Change in volume per atom, maximum gap near the Fermi level and distance to the site's neighbours of point defects in crystals that contain hafnium: calculated values

The following table presents the change in volume per atom, maximum gap near the Fermi level and distance to the site's neighbours of 11 point defects in crystals that contain hafnium, as calculated with PBE using VASP.

| crystal | crystal structure | defect | change in volume (%) | max. gap near the Fermi level (eV) | mean distance to neighbours (Å) |
|---|---|---|---|---|---|
| HfSnO4 | Cmmm | F-doped, cell of 24 atoms | 2.964 | 1.941 | 2.2706 |
| HfSiC2 | R3m | 7.14% P, +2.25% biaxial strain in the (0001) plane | 2.392 | 0.774 | 2.3902 |
| ZrHfO4 | P-4m2 | 25% Y | 1.890 | 4.380 | 2.2657 |
| HfAlN2F | P-6m2 | 16.7% Zn | 1.334 | 2.056 | 2.1140 |
| Ba2ZrHfO6 | P4/mmm | In-doped, cell of 40 atoms | 1.051 | 3.303 | 2.1845 |
| Y4ZrHfO10 | Amm2 | Ca-doped, cell of 32 atoms | 0.485 | 4.435 | 2.3535 |
| HfSiO4 | I4_1/amd | 25% Nb | -0.151 | 3.071 | 2.1853 |
| HfC | P6_3mc | N-doped, cell of 32 atoms | -0.914 | 0.767 | 2.1633 |
| ZrHf3O8 | I-42m | Si-doped, cell of 48 atoms | -1.072 | 4.082 | 1.6984 |
| MgHfN2 | I-42d | Ga-doped, cell of 32 atoms | -1.286 | 2.570 | 2.0025 |
| HfSn3O8 | P2/m | Ga-doped, cell of 24 atoms | -1.524 | 1.617 | 2.0281 |

The values of the change in volume per atom span the interval between -1.524 %, found for Ga-doped HfSn3O8, and 2.964 %, found for F-doped HfSnO4. Crystals with a larger distance to the site's neighbours generally have a larger change in volume per atom as well, although the relation is not strict. One deviation concerns HfSiO4 with 25% Nb and HfAlN2F with 16.7% Zn. The distance to the site's neighbours is larger for HfSiO4 with 25% Nb, at 2.1853 Å against 2.1140 Å, but the change in volume per atom of HfSiO4 with 25% Nb, -0.151 %, is smaller than that of HfAlN2F with 16.7% Zn, 1.334 %. In-doped Ba2ZrHfO6 and N-doped HfC have nearly the same distance to the site's neighbours, 2.1845 Å and 2.1633 Å, yet their changes in volume per atom differ clearly, at 1.051 % and -0.914 %.